The outward shift of the neighbours and defect formation energy of some point defects in crystals that contain tin

The table gives calculated values for 12 point defects in crystals that contain tin. It shows the outward shift of the neighbours and defect formation energy. We used rVV10 in the unnamed plane-wave code for all of them.

```
crystal	crystal structure	defect	mean outward shift of neighbours (Å)	defect formation energy (eV)
GeSn5C4	R3m	C vacancy (site 4 of 4), cell of 29 atoms	-0.159	-0.90
Ti2Sn3Se4S6	P3m1	Se-on-S antisite (site 4 of 6), cell of 45 atoms	0.040	0.36
GeSnSe2	Pmc2_1	Ge-on-Sn antisite, cell of 32 atoms	-0.082	0.42
SiSnS4	P-4m2	S vacancy (next to 2 Sn), cell of 23 atoms	-0.239	0.88
TaSn2Se4S2	P3m1	Se vacancy (site 3 of 4), cell of 35 atoms	-0.008	0.97
Ge3SnTeSe3	Pm	Sn vacancy, cell of 31 atoms	-0.034	1.52
CdSn5S6	Pm	S-on-Sn antisite (site 3 of 5), cell of 24 atoms	0.174	1.86
PtSn3Se8	P-3m1	Se vacancy (site 3 of 4), cell of 35 atoms	0.003	1.90
Pt3SnSe4S4	P2/m	S-on-Pt antisite (site 3 of 3), cell of 24 atoms	0.095	2.41
PbSnS2	Amm2	Sn-on-S antisite (5-fold site), cell of 24 atoms	0.061	2.70
SnO	Pmn2_1	Sn vacancy, +2.4% biaxial strain in the (010) plane, cell of 31 atoms	0.372	3.52
SnS	Pnma	Sn-on-S antisite, cell of 32 atoms	0.186	3.90
```

In the table, the outward shift of the neighbours ranges from -0.239 Å for the S vacancy in SiSnS4 to 0.372 Å for the Sn vacancy in SnO. So the Sn vacancy in SnO has the largest outward shift of the neighbours and the S vacancy in SiSnS4 the smallest outward shift of the neighbours. Crystals with a larger outward shift of the neighbours mostly have a higher defect formation energy as well. This is a trend, not a strict rule. An exception is the Se-on-S antisite in Ti2Sn3Se4S6. Its outward shift of the neighbours is larger than that of the Sn vacancy in Ge3SnTeSe3, at 0.040 Å against -0.034 Å. Its defect formation energy is lower, though, at 0.36 eV against 1.52 eV. We split the table into two groups. The 3 crystals that contain germanium have a mean outward shift of the neighbours of -0.092 Å. The others average 0.076 Å.

The defect energies are for neutral defects. Atoms are exchanged with the pure elements.